**Substitution energy and change in volume per atom of point defects in crystals that contain selenium**

Each row of the table is one of 10 point defects in crystals that contain selenium, and the columns give the substitution energy and change in volume per atom. All values come from calculations with r2SCAN+rVV10, run in VASP.

| crystal | crystal structure | defect | substitution energy (eV) | change in volume (%) |
|---|---|---|---|---|
| ZrSe2 | CdI2 type | La-doped, cell of 27 atoms | 0.34 | 2.32 |
| TaWSe2S2 | P3m1 | I-doped, cell of 24 atoms | 1.32 | 0.06 |
| PbSe | rock salt | S-doped, cell of 32 atoms | -0.04 | -0.58 |
| WSe2 | P6_3/mmc | Cr-doped, cell of 24 atoms | 0.71 | -0.87 |
| Mo4Te5Se3 | Pm | S-doped, cell of 24 atoms | -0.31 | -0.82 |
| SnSeS | P3m1 | Bi-doped, cell of 24 atoms | 1.28 | 1.36 |
| HfPt2SnSe8 | P2/m | Ga-doped, cell of 24 atoms | 0.00 | -1.51 |
| WSeS | P-6m2 | Cl-doped, cell of 24 atoms | 1.56 | 0.65 |
| PtSe2 | CdI2 type | Al-doped, cell of 27 atoms | -1.09 | -0.94 |
| Mo2Te2SeS | P3m1 | Bi-doped, cell of 24 atoms | 4.24 | 4.73 |

The largest change in volume per atom in the table belongs to Bi-doped Mo2Te2SeS, at 4.73 %. The smallest belongs to Ga-doped HfPt2SnSe8, at -1.51 %. In most cases, a crystal whose change in volume per atom is larger also has a substitution energy that is higher, although there are exceptions. La-doped ZrSe2 and I-doped TaWSe2S2 go against this tendency. The change in volume per atom of La-doped ZrSe2 (2.32 %) is larger than that of I-doped TaWSe2S2 (0.06 %), yet its substitution energy (0.34 eV) is lower than the substitution energy of I-doped TaWSe2S2 (1.32 eV). Averaged over the 4 crystals that contain sulfur, the change in volume per atom is 1.70 %. For the remaining crystals the mean is -0.40 %. Defect energies are given for neutral defects, with atoms exchanged with the pure elements.